Computed effective electron mass, band gap and effective hole mass in sheets that contain sulfur

This table holds 11 sheets that contain sulfur. The effective electron mass, band gap and effective hole mass shown for each were calculated with GLLB-SC in GPAW. The crystal structures come from an earlier relaxation with PBE+D3(BJ).

```json
[
  {"crystal": "ZrHf3S8", "form": "2 layers", "electron mass (mₑ)": 0.48, "band gap (eV)": 2.17, "hole mass (mₑ)": 0.31},
  {"crystal": "W2MoTeS5", "form": "single layer", "electron mass (mₑ)": 0.45, "band gap (eV)": 2.36, "hole mass (mₑ)": 0.53},
  {"crystal": "GaS", "form": "2 layers", "electron mass (mₑ)": 0.55, "band gap (eV)": 3.33, "hole mass (mₑ)": 3.35},
  {"crystal": "WS2", "form": "single layer", "electron mass (mₑ)": 0.31, "band gap (eV)": 2.58, "hole mass (mₑ)": 0.41},
  {"crystal": "GeSn3Se4S4", "form": "single layer", "electron mass (mₑ)": 0.40, "band gap (eV)": 1.15, "hole mass (mₑ)": 0.38},
  {"crystal": "Zr2PtSnS8", "form": "single layer", "electron mass (mₑ)": 0.43, "band gap (eV)": 1.73, "hole mass (mₑ)": 0.59},
  {"crystal": "TiSn2S6", "form": "single layer", "electron mass (mₑ)": 0.82, "band gap (eV)": 1.43, "hole mass (mₑ)": 0.38},
  {"crystal": "ZrS2", "form": "single layer", "electron mass (mₑ)": 0.51, "band gap (eV)": 2.27, "hole mass (mₑ)": 0.32},
  {"crystal": "W2MoSe3S3", "form": "single layer", "electron mass (mₑ)": 0.45, "band gap (eV)": 2.33, "hole mass (mₑ)": 0.49},
  {"crystal": "HfS3", "form": "2 layers", "electron mass (mₑ)": 0.44, "band gap (eV)": 2.01, "hole mass (mₑ)": 0.53},
  {"crystal": "ZrSeS", "form": "2 layers", "electron mass (mₑ)": 0.46, "band gap (eV)": 1.27, "hole mass (mₑ)": 0.27}
]
```

No crystal in the table has an effective electron mass above that of TiSn2S6 (0.82 mₑ) or below that of WS2 (0.31 mₑ). Effective hole mass does not follow effective electron mass here in any way I can make out.